## Maximum atomic spin moment and gap between filled and empty levels of point defects in crystals that contain zirconium

The 7 point defects in crystals that contain zirconium in the following table were each treated with mBJ in VASP 6.6.1, and the table shows the calculated maximum atomic spin moment and gap between filled and empty levels. Before these calculations, all structures were relaxed using PBE.

\begin{tabular}{lrrrr}
\hline
crystal & crystal structure & defect & max. spin moment of an atom (μB) & gap between filled and empty levels (eV) \\
\hline
ZrSi5N8 & I-4 & V-doped, cell of 28 atoms & 0.87 & 1.186 \\
ZrO2 & P2\_1/c & 12.5\% Nb & 0.88 & 1.143 \\
Zr2SiGeO8 & Cmm2 & Zr vacancy (site 2 of 2), cell of 23 atoms & 0.78 & 0.951 \\
ZrHfO4 & I-4m2 & Bi-doped, cell of 30 atoms & 0.17 & 0.783 \\
Zr3TiO8 & I-42m & Li interstitial, cell of 25 atoms & 0.86 & 0.309 \\
Zr3HfO8 & Amm2 & Li interstitial, cell of 25 atoms & 0.16 & 0.218 \\
Ba2ZrTiO6 & Fm-3m & 16.7\% N & 0.74 & 0.000 \\
\hline
\end{tabular}

Of the crystals in the table, V-doped ZrSi5N8 has the largest gap between filled and empty levels (1.186 eV) and Ba2ZrTiO6 with 16.7% N the smallest gap between filled and empty levels (0.000 eV). The maximum atomic spin moment and the gap between filled and empty levels broadly move together. A crystal with a larger maximum atomic spin moment will usually have a larger gap between filled and empty levels, though not always. Compare ZrO2 with 12.5% Nb with V-doped ZrSi5N8: ZrO2 with 12.5% Nb has the larger maximum atomic spin moment (0.88 μB against 0.87 μB) but the smaller gap between filled and empty levels (1.143 eV against 1.186 eV).